Table of band gap, volume per atom and elastic constant C12 for crystals that contain magnesium

This table collects the band gap, volume per atom and elastic constant C12 of 15 crystals that contain magnesium. The values come from PBE calculations carried out in VASP 6.6.1. The mean atomic mass follows directly from each formula and is not a calculated quantity.

| crystal | structure | band gap (eV) | volume per atom (Å³) | mean atomic mass (u) | C12 (GPa) |
|---|---|---|---|---|---|
| KMgSb | P4/nmm | 1.259 | 32.591 | 61.72 | 7.4 |
| Na4MgTe2Br2 | I4/mmm | 0.515 | 28.055 | 59.03 | 21.0 |
| PrMgCd2 | Heusler | 0.000 | 25.162 | 97.51 | 38.4 |
| MgSnSe2 | P4/mmm | 0.000 | 24.751 | 75.24 | 48.4 |
| MgCd2Ag | Heusler | 0.000 | 20.183 | 89.25 | 59.9 |
| Mg4Se3S | Pm-3m | 1.880 | 20.102 | 45.77 | 35.9 |
| LuMgZn2 | Heusler | 0.000 | 19.143 | 82.51 | 47.0 |
| MgSnN2 | P3m1 | 0.000 | 14.442 | 42.76 | 85.6 |
| MgZn2HgO4 | P3m1 | 0.000 | 13.630 | 52.46 | 83.0 |
| Mg4NbAlO8 | I-4 | 3.552 | 12.890 | 24.65 | 89.0 |
| MgZn5O6 | P31m | 1.124 | 12.366 | 37.27 | 105.0 |
| Mg2GeO4 | P-3m1 | 3.334 | 11.365 | 26.46 | 70.7 |
| SrLi2MgP2O8 | P-3 | 5.708 | 11.001 | 22.55 | 60.7 |
| Mg2ZnCdO4 | R3m | 1.359 | 10.733 | 36.30 | 97.6 |
| MgO | rock salt | 4.490 | 9.575 | 20.15 | 91.1 |

Crystals with a larger volume per atom tend to have a lower elastic constant C12. MgSnN2 and SrLi2MgP2O8 depart from this. MgSnN2 has the larger volume per atom (14.442 Å³ against 11.001 Å³), yet its elastic constant C12 is higher (85.6 GPa against 60.7 GPa). MgZn5O6 shows the highest elastic constant C12 of the set, 105.0 GPa, and KMgSb the lowest, 7.4 GPa. Crystals that contain oxygen, 7 in number, show a mean elastic constant C12 of 85.3 GPa, while the others show 42.9 GPa.